Below are maximum gap near the Fermi level and defect formation energy of 8 sulfur interstitials. All values come from r2SCAN+D3(BJ) calculations run in GPAW.

```
crystal   crystal structure                            defect  max. gap near the Fermi level (eV)  defect formation energy (eV)
MoSeS                 P-3m1  S interstitial, cell of 37 atoms                                0.33                           1.4
Mo2Se3S                P3m1  S interstitial, cell of 25 atoms                                0.45                           2.3
ZrSnSeS3               P3m1  S interstitial, cell of 25 atoms                                0.91                           1.0
HfSnS4                P-3m1  S interstitial, cell of 25 atoms                                0.98                           1.4
Hf2SeS3                P3m1  S interstitial, cell of 25 atoms                                1.04                           1.3
HfS2              CdI2 type  S interstitial, cell of 28 atoms                                1.32                           4.6
ZrHfS4                 P2/m  S interstitial, cell of 25 atoms                                1.39                           1.4
BiSI                   Pnma  S interstitial, cell of 25 atoms                                1.51                           1.3
```

Of all entries, the S interstitial in BiSI has the largest maximum gap near the Fermi level at 1.51 eV, while the S interstitial in MoSeS has the smallest at 0.33 eV. No clear link between the defect formation energy and the maximum gap near the Fermi level is visible here. Mean maximum gap near the Fermi level: 0.68 eV for the 4 crystals that contain selenium, 1.30 eV for the rest.